Here 14 films with (11-20) faces are set side by side by their band gap, ionisation energy and electron affinity. Every value was computed with r2SCAN using GPAW.

| crystal | crystal structure | film | band gap (eV) | ionisation energy (eV) | electron affinity (eV) |
|---|---|---|---|---|---|
| Cs2O(11-20) | R-3m | 10.3 Å | 1.1 | 2.2 | 1.1 |
| BaAgAs(11-20) | P6_3/mmc | 11.4 Å | 0.3 | 3.5 | 3.2 |
| Ge(11-20) | P6_3/mmc | 10.0 Å, H-capped | 1.3 | 4.6 | 3.3 |
| HgCdTe2(11-20) | P3m1 | 4.6 Å | 2.2 | 5.6 | 3.4 |
| Cd2PCl(11-20) | R3m | 4.3 Å | 2.2 | 5.9 | 3.6 |
| AlP(11-20) | wurtzite | 3.9 Å | 2.6 | 6.2 | 3.6 |
| Si(11-20) | R-3 | 11.7 Å, H-capped | 0.8 | 4.6 | 3.8 |
| In2AsP(11-20) | P3m1 | 8.4 Å | 1.6 | 5.5 | 3.9 |
| MgGeN2(11-20) | R3m | 9.6 Å | 1.1 | 5.1 | 4.0 |
| CdSn2As2(11-20) | R-3m | 6.1 Å | 0.2 | 4.3 | 4.1 |
| InAs(11-20) | wurtzite | 6.4 Å | 1.3 | 5.4 | 4.1 |
| ZnHgSe2(11-20) | R3m | 10.4 Å | 1.2 | 5.7 | 4.5 |
| GaInSb2(11-20) | R3m | 6.7 Å | 0.3 | 4.8 | 4.5 |
| WMoSi2C4(11-20) | P3m1 | 4.6 Å | 0.3 | 4.9 | 4.6 |

Of all the crystals listed, AlP(11-20) has the largest band gap, namely 2.6 eV, and CdSn2As2(11-20) the smallest, namely 0.2 eV. In most cases, the crystals with the larger band gap are also the ones with the higher ionisation energy. Cs2O(11-20) and GaInSb2(11-20) go against the tendency: Cs2O(11-20) has the larger band gap of the two (1.1 eV against 0.3 eV), while its ionisation energy is lower (2.2 eV against 4.8 eV). The same kind of departure appears for Ge(11-20) and MgGeN2(11-20). Here Ge(11-20) is the crystal with the larger band gap, at 1.3 eV rather than 1.1 eV, but its ionisation energy, 4.6 eV, is lower than the 5.1 eV of MgGeN2(11-20). A mean band gap of 2.1 eV for the 3 crystals that contain phosphorus stands against 0.9 eV for all the others.